### Formation energy, maximum zone-centre phonon frequency without LO shift and elastic constant C12 of crystals that contain tin: calculated values

Please find below the formation energy, maximum zone-centre phonon frequency without LO shift and elastic constant C12 of 10 crystals that contain tin, which I calculated with LDA in SIESTA 5.4.2.

| crystal | structure | formation energy (eV/atom) | max. phonon at Γ, no LO shift (cm⁻¹) | C12 (GPa) |
|---|---|---|---|---|
| SnPbO2 | P4mm | -1.44 | 452.68 | 84 |
| PtSnS4 | P-3m1 | -0.64 | 349.36 | 58 |
| ZnSnO3 | R32 | -1.94 | 648.04 | 170 |
| Ge2Sn3C | I-4m2 | 0.49 | 452.01 | 41 |
| MgSnSeC | R3m | 0.43 | 648.57 | 47 |
| GeSnPb2 | P-4m2 | 0.24 | 181.04 | 24 |
| Zn2SiSnP4 | I-4 | -0.22 | 468.54 | 66 |
| LiAgPtSn | F-43m | -0.44 | 347.54 | 124 |
| SnPbC2 | P-4m2 | 1.20 | 594.15 | 30 |
| WSnSe4 | P-6m2 | -0.20 | 276.63 | 33 |

- The formation energy and the elastic constant C12 tend to move in opposite directions: crystals with a higher formation energy mostly show a lower elastic constant C12.
- For Ge2Sn3C and GeSnPb2 the tendency is reversed. The formation energy is 0.49 eV/atom for Ge2Sn3C and 0.24 eV/atom for GeSnPb2, while the elastic constant C12 is 41 GPa and 24 GPa, so that the elastic constant C12 of Ge2Sn3C is higher despite its higher formation energy.
- Likewise, MgSnSeC has a higher formation energy than WSnSe4, at 0.43 eV/atom against -0.20 eV/atom, but a higher elastic constant C12, at 47 GPa against 33 GPa.
- In the table, ZnSnO3 has the highest elastic constant C12 and GeSnPb2 the lowest elastic constant C12, with values of 170 GPa and 24 GPa respectively.
- Taking separately the 3 crystals that contain carbon, I find a mean elastic constant C12 of 39 GPa, compared with 80 GPa for the other crystals.